### Volume per atom, formation energy and density of states near the Fermi level of crystals of space group R-3m

All of the numbers in the following table come from calculations with PBE, run in CP2K 2026.2. They give the volume per atom, formation energy and density of states near the Fermi level of 19 crystals of space group R-3m.

```
crystal    volume per atom (Å³)  formation energy (eV/atom)  DOS within 0.2 eV of the Fermi level (states/eV per atom)
SrZrAs2                    25.4                     -1.1687                                                       0.16
HfNbC2                     11.7                     -0.8728                                                       0.32
CoPtO2                     10.6                     -0.8318                                                       0.20
TiNbC2                     10.7                     -0.7746                                                       0.32
Ti2C                       13.3                     -0.6996                                                       0.63
ScTiH4                      8.0                     -0.5873                                                       0.34
ZrTaSi2                    18.3                     -0.4118                                                       0.57
Cd2TeS                     24.7                     -0.3643                                                       0.26
TiIrSi4                    15.9                     -0.3638                                                       0.38
TiNiSi4                    14.8                     -0.3319                                                       0.36
TiRuSi4                    15.7                     -0.3178                                                       0.39
Mo2N                       12.2                     -0.2520                                                       0.59
AlAgTe2                    25.3                     -0.2153                                                       0.36
GaCuTe2                    23.6                     -0.1040                                                       0.64
LiMg                       21.5                     -0.0545                                                       0.38
In3Pb2Se2                  29.1                     -0.0242                                                       0.59
RhRu                       14.1                      0.0476                                                       1.05
InBi                       30.5                      0.0620                                                       0.59
CuW                        14.4                      0.4271                                                       0.63
```

There is a clear trend between the density of states near the Fermi level and the formation energy. On the whole, the crystals with a higher density of states near the Fermi level also show a higher formation energy. An exception can be found in Ti2C and AlAgTe2. With 0.63 states/eV per atom, Ti2C has a higher density of states near the Fermi level than AlAgTe2 with 0.36 states/eV per atom, yet its formation energy (-0.6996 eV/atom) is lower than the formation energy of AlAgTe2 (-0.2153 eV/atom). If we sort the table by density of states near the Fermi level, RhRu comes out on top with 1.05 states/eV per atom, and SrZrAs2 sits at the bottom with 0.16 states/eV per atom.